In Quantum ESPRESSO 7.5, with PBE, the band gap and mean nearest-neighbour distance were calculated for 10 films that contain indium, and the table reports the results.

| crystal | crystal structure | film | band gap (eV) | mean nearest-neighbour distance (Å) |
|---|---|---|---|---|
| AlIn4As2P3(11-20) | R3m | 8.4 Å | 1.21 | 2.518 |
| Ga4In2SbAsP4(100) | – | 8 Å, Sb at the surface | 1.16 | 2.425 |
| InSn(110) | P4/mmm | 11.7 Å | 0.00 | 3.168 |
| In3Pd2(0001) | P-3m1 | 11.3 Å | 0.00 | 2.785 |
| In5As2P3(100) | I-4m2 | 8.6 Å | 0.95 | 2.586 |
| InBi(001) | P4/nmm | 20.1 Å | 0.00 | 3.127 |
| VInO4(010) | P2/c | 5.7 Å | 1.98 | 1.800 |
| InAs(10-10) | wurtzite | 11.3 Å | 0.52 | 2.645 |
| AlInHgO4(11-20) | R3m | 6.7 Å | 1.15 | 1.934 |
| AlGaInP3(11-20) | P3m1 | 4.0 Å | 2.03 | 2.348 |

Taken over the whole table, a smaller mean nearest-neighbour distance is mostly found together with a larger band gap. An exception is AlIn4As2P3(11-20) against AlInHgO4(11-20): AlIn4As2P3(11-20) has the larger band gap of the two (1.21 eV against 1.15 eV), yet its mean nearest-neighbour distance of 2.518 Å is larger than that of AlInHgO4(11-20) (1.934 Å). Of all entries, InSn(110) shows the largest mean nearest-neighbour distance and VInO4(010) the smallest, with 3.168 Å and 1.800 Å respectively.